Crystals that contain lead, calculated minimum optical phonon frequency and elastic constant C13

We ran PBEsol calculations in SIESTA 5.4.2 for 12 crystals that contain lead. The table shows the resulting minimum optical phonon frequency and elastic constant C13.

\begin{tabular}{lrrr}
\hline
crystal & structure & min. optical phonon at Γ (cm⁻¹) & C13 (GPa) \\
\hline
CdPbTe2 & P3m1 & 11 & 25.2 \\
BaPb2As2 & P-3m1 & 51 & 27.4 \\
Pb2Bi & P6/mmm & -30 & 29.4 \\
Sn4Pb & I-4m2 & 26 & 30.7 \\
Si5Pb & P3m1 & 51 & 38.6 \\
SiGe2Pb & P-4m2 & 48 & 39.3 \\
ZnAlPb & P4mm & 33 & 44.4 \\
Pb2SeS & R-3m & 59 & 44.4 \\
MgPbSeS & R3m & 79 & 44.7 \\
Si3Pb & P-4m2 & 74 & 47.4 \\
ZnPdPb2O6 & R3 & 85 & 74.5 \\
LaAlPbO4 & I4mm & 75 & 112.6 \\
\hline
\end{tabular}

Where the elastic constant C13 is higher, the minimum optical phonon frequency is usually higher too. The tendency does not hold for ZnAlPb compared with BaPb2As2. ZnAlPb has the higher elastic constant C13, 44.4 GPa against 27.4 GPa. Its minimum optical phonon frequency of 33 cm⁻¹ is still lower than the 51 cm⁻¹ of BaPb2As2. The minimum optical phonon frequency ranges from -30 cm⁻¹ for Pb2Bi to 85 cm⁻¹ for ZnPdPb2O6. A negative frequency in the table below is an imaginary one. Its presence tells us the structure cannot stay in this form.